# Crystals of space group P2/m: Poisson's ratio, volume per atom, shear modulus and density

Calculated Poisson's ratio, volume per atom, shear modulus and density for 15 crystals of space group P2/m. Method PET-MAD-S 1.6, program UPET.

```
crystal     Poisson's ratio  volume per atom (Å³)  shear modulus (GPa)  density (g/cm³)
Ta2NbWSe8            0.1134                22.147                56.42              7.9
RuOsAs4              0.1885                17.109               120.73              9.6
Sc5InN6              0.1972                11.508               145.44              5.1
ZrHf2N2              0.2564                14.115               101.20             11.2
Na2LiAs3S6           0.2568                18.191                36.84              3.6
Y2ScGaN4             0.2620                12.595                96.69              5.7
Sc2InBN4             0.2683                12.863                58.83              4.4
Na2LiSb3S6           0.2709                20.853                33.14              4.1
Na2LiBi3S6           0.2722                22.360                33.63              5.4
AlW7                 0.2724                15.766               121.20             17.3
ZrHfTiRuN4           0.2839                10.683               125.04              9.2
ReW3                 0.3038                15.605               109.90             19.6
TiTaRe2              0.3166                15.677                81.88             15.9
ScNbMo2              0.3186                17.351                63.46              7.9
CaCuAuSn2            0.3617                22.885                20.68              7.8
```

Crystals with a higher shear modulus mostly have a smaller volume per atom. Counterexample: shear modulus of RuOsAs4 is higher than that of Sc2InBN4 (120.73 GPa, 58.83 GPa), yet the volume per atom of RuOsAs4 is larger (17.109 Å³, 12.863 Å³). Another exception: the shear modulus of AlW7 is higher than that of Y2ScGaN4 (121.20 GPa vs. 96.69 GPa), yet the volume per atom of AlW7 is larger (15.766 Å³ vs. 12.595 Å³).

Caveat: some of these crystals exist only on paper, and calculations of this kind do not show which of them can be made.